Calculations with r2SCAN in GPAW 26.7.0 were made for 10 point defects in crystals that contain aluminium, and the gap between filled and empty levels and defect formation energy obtained from them are listed below.

| crystal | crystal structure | defect | gap between filled and empty levels (eV) | defect formation energy (eV) |
|---|---|---|---|---|
| YScAlN3 | Cm | Sc-on-Y antisite (site 2 of 2), cell of 24 atoms | 0.8 | −0.8 |
| Al3Ga2Sb5 | Imm2 | Al-on-Ga antisite, cell of 30 atoms | 1.3 | −0.1 |
| ScAl2GaSe6 | R3 | Ga-on-Al antisite (site 1 of 2), cell of 40 atoms | 0.9 | 1.0 |
| Al4SbAsP2 | R3m | P-on-Al antisite (next to 1 As and 3 Sb), cell of 32 atoms | 0.1 | 1.9 |
| Al5InP6 | C222 | Cu interstitial, cell of 25 atoms | 0.0 | 2.0 |
| Al3Ga5As8 | Cm | As-on-Ga antisite (site 1 of 5), cell of 32 atoms | 0.1 | 2.3 |
| Al2In3As2P3 | Cm | P-on-In antisite (site 2 of 3), cell of 30 atoms | 0.6 | 2.8 |
| Al3B2AsP4 | R3m | P vacancy (site 3 of 4), cell of 39 atoms | 0.0 | 3.6 |
| AlGa2Sb3 | P3m1 | Sb vacancy (next to 3 Al and 1 Ga), cell of 23 atoms | 0.0 | 3.6 |
| AlIn5N6 | P3m1 | In vacancy (site 1 of 5), cell of 35 atoms | 0.1 | 6.5 |

The highest defect formation energy in the table was that of the In vacancy in AlIn5N6, 6.5 eV, and the lowest was that of the Sc-on-Y antisite in YScAlN3, −0.8 eV. Crystals with a larger gap between filled and empty levels tended to have a lower defect formation energy. An exception was found in the In vacancy in AlIn5N6 and the Cu interstitial in Al5InP6. Although the gap between filled and empty levels was larger for the In vacancy in AlIn5N6 (0.1 eV) than for the Cu interstitial in Al5InP6 (0.0 eV), the defect formation energy of the In vacancy in AlIn5N6 was higher: 6.5 eV against 2.0 eV. A further exception was the P-on-In antisite in Al2In3As2P3. Its gap between filled and empty levels (0.6 eV) was larger than that of the P-on-Al antisite in Al4SbAsP2 (0.1 eV), yet its defect formation energy (2.8 eV) was higher than the 1.9 eV found for the P-on-Al antisite in Al4SbAsP2. Splitting the table into the 3 crystals that contain indium and the rest gave mean values of the defect formation energy of 3.8 eV and 1.6 eV, respectively.